For 8 crystals of space group P-3m1, we calculated the elastic constant C13 and transverse speed of sound with PET-OMat-S, using UPET 0.3.1. The results are collected in the table below.

| crystal | C13 (GPa) | transverse speed of sound (km/s) |
|---|---|---|
| CdAuSn2 | 26.95 | 1.10 |
| BaSi2 | 35.63 | 2.67 |
| Hf3Ti3Al6C10 | 92.85 | 4.77 |
| NbMnP2 | 136.28 | 3.91 |
| AlWN2 | 150.38 | 4.33 |
| Cu4AgS4 | 43.91 | 1.63 |
| Al6Ni2Ru | 87.97 | 2.84 |
| CoAuSn2 | 65.13 | 1.90 |

The values of the elastic constant C13 span a range between CdAuSn2, at 26.95 GPa, and AlWN2, at 150.38 GPa. In general, the transverse speed of sound is higher where the elastic constant C13 is higher, with some exceptions.

An example that departs from the trend is NbMnP2. Its elastic constant C13 of 136.28 GPa lies above the 92.85 GPa of Hf3Ti3Al6C10, yet its transverse speed of sound is lower: 3.91 km/s against 4.77 km/s. A mean elastic constant C13 of 110.40 GPa is found for the 3 crystals that contain aluminium, compared with 61.58 GPa for the rest.